## Results for films with (100) faces that contain silicon: surface energy, work function and density of states near the Fermi level

For 11 films with (100) faces that contain silicon, surface energy, work function and density of states near the Fermi level were calculated with PBEsol using GPAW. The results are given below.

| crystal | crystal structure | film | surface energy (J/m²) | work function (eV) | DOS within 0.2 eV of the Fermi level (states/eV per atom) |
|---|---|---|---|---|---|
| Co2NiSi6(100) | Immm | 3.8 Å | 1.8 | 4.809 | 0.535 |
| TiTaSi2(100) | Immm | 7.1 Å | 2.2 | 4.093 | 0.648 |
| Si3C(100) | Pmn2_1 | 5.0 Å | 1.5 | 4.555 | 0.183 |
| Ti2Si3Ge(100) | C2 | 6.3 Å | 2.0 | 4.287 | 0.655 |
| Si2GeC(100) | Pmn2_1 | 5.0 Å | 1.4 | 4.855 | 0.444 |
| TiPdSi2(100) | Pmn2_1 | 7.8 Å | 1.4 | 4.482 | 0.487 |
| NbWSi2Ge2(100) | C2/m | 16.3 Å | 2.0 | 4.265 | 0.468 |
| ZrTiSiGe(100) | P2_1/m | 9.7 Å | 2.1 | 4.029 | 0.864 |
| TaSiAs(100) | P4/nmm | 3.5 Å | 1.8 | 4.850 | 0.532 |
| PdPtSi(100) | C2/m | 9.8 Å | 1.4 | 4.791 | 0.327 |
| TiCoNiSi2(100) | I-4m2 | 3.6 Å | 2.3 | 4.389 | 0.799 |

Averaged over the 5 entries that contain titanium, the surface energy is 2.0 J/m², compared with 1.6 J/m² for the rest. The data show a tendency for density of states near the Fermi level to increase with surface energy: entries with a higher surface energy mostly have a higher density of states near the Fermi level.

Si3C(100) and Si2GeC(100) do not follow this tendency. Si3C(100) has the higher surface energy (1.5 J/m² against 1.4 J/m²), but its density of states near the Fermi level is lower (0.183 states/eV per atom against 0.444 states/eV per atom). A second exception is NbWSi2Ge2(100) against Co2NiSi6(100): the surface energy of NbWSi2Ge2(100) is higher (2.0 J/m² against 1.8 J/m²), yet its density of states near the Fermi level is lower (0.468 states/eV per atom against 0.535 states/eV per atom).